In this example, 12 crystals of two elements are compared. Their degree of spin polarisation near the Fermi level and maximum atomic spin moment were calculated with r2SCAN+rVV10, using VASP. The column of mean atomic mass was not produced by the calculations. It is simply worked out from the formula.

| crystal | degree of spin polarisation (%) | max. spin moment of an atom (μB) | mean atomic mass (u) |
|---|---|---|---|
| Mn3Pb (Cu3Au type) | 69.41 | 3.900 | 93.00 |
| VO2 (rutile) | 100.00 | 1.113 | 27.65 |
| VS2 (P6_3/mmc) | 57.24 | 1.013 | 38.35 |
| CrN (rock salt) | 73.34 | 2.856 | 33.00 |
| VGa3 (Pm-3n) | 13.68 | 2.473 | 65.03 |
| Fe3Pt (Cu3Au type) | 74.73 | 3.060 | 90.65 |
| CoI2 (CdI2 type) | 65.21 | 2.327 | 104.24 |
| MnNi3 (Cu3Au type) | 31.72 | 3.600 | 57.75 |
| Rh3Ru5 (Im-3m) | 18.51 | 1.427 | 101.76 |
| VO2 (fluorite) | 99.99 | 1.170 | 27.65 |
| IrRu (CsCl type) | 26.31 | 1.367 | 146.64 |
| V2O3 (R-3c) | 100.00 | 1.900 | 29.98 |

A mean degree of spin polarisation near the Fermi level of 100.00 % is found for the 3 crystals that contain oxygen, and one of 47.79 % for all the others. In general, the degree of spin polarisation near the Fermi level tends to be lower where the mean atomic mass is higher. This is a tendency, not a strict rule. The trend does not hold everywhere. Compared with VGa3, CoI2 has a higher mean atomic mass (104.24 u against 65.03 u), but its degree of spin polarisation near the Fermi level is higher (65.21 % against 13.68 %).